The 7 crystals that contain germanium in the table below were treated with MACE-MPA-0 in MACE 0.3.16, and their calculated volume per atom, shear modulus and Poisson's ratio are listed.

\begin{tabular}{lrrrr}
\hline
crystal & structure & volume per atom (Å³) & shear modulus (GPa) & Poisson's ratio \\
\hline
HfSiGeSnO8 & P2 & 10.31 & 69.9 & 0.3454 \\
Hf2SiGeO8 & Cmm2 & 10.60 & 118.1 & 0.2614 \\
ZnFe6Ge & P2/m & 12.47 & 46.4 & 0.3579 \\
V4GeSnC4 & P3m1 & 13.39 & 30.7 & 0.3927 \\
Hf3Co3Si2Ge & P-6 & 14.79 & 92.5 & 0.2883 \\
Ti6SiGe2 & P-62m & 15.96 & 80.2 & 0.2750 \\
SiGe7Sn2 & Cm & 25.07 & 29.2 & 0.2980 \\
\hline
\end{tabular}

In general, the shear modulus tends to be lower where the Poisson's ratio is higher. ZnFe6Ge and SiGe7Sn2 depart from this pattern: with 0.3579 against 0.2980, ZnFe6Ge has the higher Poisson's ratio, yet its shear modulus of 46.4 GPa is higher than the 29.2 GPa found for SiGe7Sn2. V4GeSnC4 shows the highest Poisson's ratio (0.3927) and Hf2SiGeO8 the lowest (0.2614).